### Films that contain molybdenum: work function and density of states near the Fermi level

I calculated the work function and density of states near the Fermi level for 20 films that contain molybdenum with PBE, using SIESTA 5.4.2, and put the results in the table below. For the geometries, I used structures that had already been relaxed with PBEsol, a different method.

| crystal | crystal structure | film | work function (eV) | DOS within 0.2 eV of the Fermi level (states/eV per atom) |
|---|---|---|---|---|
| MoP4(001) | C2/c | 8.1 Å | 4.79 | 0.36 |
| MoSiGe(100) | Pnma | 9.3 Å | 4.75 | 0.52 |
| MoP2(100) | C2/m | 3.7 Å | 4.56 | 0.56 |
| MoP(11-20) | WC type | 9.6 Å | 4.44 | 0.89 |
| TaCo2Mo(110) | Pmmm | 4.3 Å | 4.41 | 1.35 |
| MoGe(001) | P2_13 | 4.9 Å | 4.38 | 0.51 |
| WMoSi4(010) | Cmmm | 15.6 Å | 4.38 | 0.29 |
| W3Mo(010) | Immm | 4.5 Å | 4.32 | 0.91 |
| WMo3(010) | Immm | 8.9 Å | 4.27 | 0.88 |
| Ta2CoMo(110) | Heusler | 8.8 Å | 4.27 | 0.85 |
| TaWMo(110) | I4mm | 11.2 Å | 4.22 | 0.70 |
| TaMoSi2Ge2(100) | C2/m | 8.1 Å | 4.10 | 0.58 |
| NiMo(110) | P4/mmm | 9.2 Å | 3.98 | 1.01 |
| OsMo(11-20) | WC type | 6.9 Å | 3.84 | 1.00 |
| W2Mo(10-10) | CdI2 type | 15.4 Å | 3.84 | 0.59 |
| TiMoN2(10-10) | P-3m1 | 12.3 Å | 3.74 | 0.37 |
| WMo3N2(100) | Imm2 | 6.3 Å | 3.63 | 0.65 |
| HfMoSi(010) | Pnma | 6.9 Å | 3.54 | 0.58 |
| TiMo5(100) | P2/m | 5.5 Å | 3.34 | 1.17 |
| TaMoN2(11-20) | P3m1 | 4.6 Å | 3.25 | 0.39 |

Of all the crystals listed, MoP4(001) has the largest work function and TaMoN2(11-20) the smallest work function: 4.79 eV and 3.25 eV, respectively. There's no clear trend linking the density of states near the Fermi level to the work function among these crystals. The mean work function is 3.54 eV among the 3 crystals that contain nitrogen and 4.20 eV among the remaining ones. TaCo2Mo(110) and WMoSi4(010) have nearly the same work function (4.41 eV and 4.38 eV), but clearly different values of density of states near the Fermi level: 1.35 states/eV per atom and 0.29 states/eV per atom.